Listed below are 6 films that contain iodine with their band gap, ionisation energy and electron affinity, all calculated with LDA in Quantum ESPRESSO.

```
crystal         crystal structure    film  band gap (eV)  ionisation energy (eV)  electron affinity (eV)
K2ICl(11-20)                 R-3m   6.8 Å          3.499                    5.49                     2.0
Hg2AsI(11-20)                 R3m   4.5 Å          1.942                    5.82                     3.9
Sn2AsI(11-20)                R-3m   4.2 Å          0.728                    4.63                     3.9
BiSeI(010)                   Pnma   4.2 Å          1.723                    6.20                     4.5
CsICl2(11-20)                R-3m  15.0 Å          2.004                    5.85                     3.8
CdHgAsI(11-20)                R3m   4.4 Å          2.264                    5.77                     3.5
```

Crystals with a larger electron affinity mostly have a smaller band gap, though there are exceptions. For BiSeI(010) (electron affinity 4.5 eV, band gap 1.723 eV) and Sn2AsI(11-20) (electron affinity 3.9 eV, band gap 0.728 eV), the tendency fails: the larger electron affinity belongs to BiSeI(010), yet its band gap is larger. The 3 crystals that contain arsenic have a mean band gap of 1.645 eV, the others one of 2.409 eV.